The table lists 8 crystals of space group Cmcm with their refractive index and minimum direct gap, calculated with PBEsol in VASP.

```
crystal  long-wavelength refractive index  minimum direct gap (eV)
NaNbO3                               2.51                     1.80
Ga2O3                                2.26                     1.49
CsAuO                                2.00                     1.61
CsAgCl2                              1.87                     2.63
Li2TeO4                              1.86                     2.03
Li2SeO4                              1.72                     3.68
NaIO2F2                              1.67                     4.33
Li2SO4                               1.62                     6.47
```

The highest refractive index in the table is found for NaNbO3 (2.51), the lowest for Li2SO4 (1.62). A higher refractive index tends to go with a smaller minimum direct gap, though not in every case. Against the tendency, the minimum direct gap of NaNbO3 is larger than that of Ga2O3 (1.80 eV against 1.49 eV), although NaNbO3 has the higher refractive index (2.51 against 2.26). With only one element changing down its group, the refractive index increases throughout: Li2SO4 1.62, Li2SeO4 1.72, Li2TeO4 1.86. The 3 crystals that contain lithium have a mean refractive index of 1.73, the others one of 2.06.